**Net spin moment per atom, volume per atom and density for a set of crystals of space group P4/mmm**

Below are net spin moment per atom, volume per atom and density for 6 crystals of space group P4/mmm, as obtained from calculations with LDA in CP2K 2026.2.

| crystal | net moment per atom (μB) | volume per atom (Å³) | density (g/cm³) |
|---|---|---|---|
| FePbO2 | 0.969 | 13.08 | 9.36 |
| MnZn3 | 0.000 | 12.65 | 8.24 |
| MnAl | 1.150 | 12.28 | 5.54 |
| Al2CoAg | 0.126 | 13.22 | 6.93 |
| ZrCrN2 | 0.710 | 10.28 | 6.92 |
| MnI2 | 1.618 | 41.37 | 4.13 |

The data show a tendency for net spin moment per atom to decrease as density increases: entries with a higher density mostly have a smaller net spin moment per atom. FePbO2 and Al2CoAg do not follow this tendency. FePbO2 has the higher density (9.36 g/cm³ against 6.93 g/cm³), but its net spin moment per atom is larger (0.969 μB against 0.126 μB).

FePbO2 has the highest density, at 9.36 g/cm³. MnI2 has the lowest, at 4.13 g/cm³. The 3 crystals that contain manganese have a mean density of 5.97 g/cm³. For the others the mean is 7.74 g/cm³.